Listed here are the minimum direct gap and formation energy of 11 crystals of two elements, as obtained from SCAN+rVV10 calculations run in VASP.

| crystal | minimum direct gap (eV) | formation energy (eV/atom) |
|---|---|---|
| GeF3 (Fm-3m) | 4.71 | -2.4123 |
| AsS (C2/c) | 1.99 | -0.2107 |
| CdSe (P6_3/mmc) | 0.82 | -0.5695 |
| SiO2 (P3_221) | 6.83 | -3.1128 |
| SnF3 (Fm-3m) | 3.81 | -2.5394 |
| HfO2 (Pca2_1) | 5.13 | -3.9502 |
| SiO2 (P6_222) | 6.35 | -3.0983 |
| SiO2 (C222_1) | 6.23 | -3.0944 |
| SeO2 (Aea2) | 2.21 | -0.6535 |
| YN (P6_3/mmc) | 1.35 | -1.9683 |
| HfSe2 (Pca2_1) | 1.38 | -1.2861 |

No crystal in the table exceeds the minimum direct gap of SiO2 (P3_221), which is 6.83 eV, and none falls below that of CdSe, which is 0.82 eV. In most cases, the crystals with a larger minimum direct gap are those with a lower formation energy. One exception is AsS. Its minimum direct gap is larger than that of YN (1.99 eV against 1.35 eV), and still its formation energy, at -0.2107 eV/atom, is higher than that of YN, at -1.9683 eV/atom.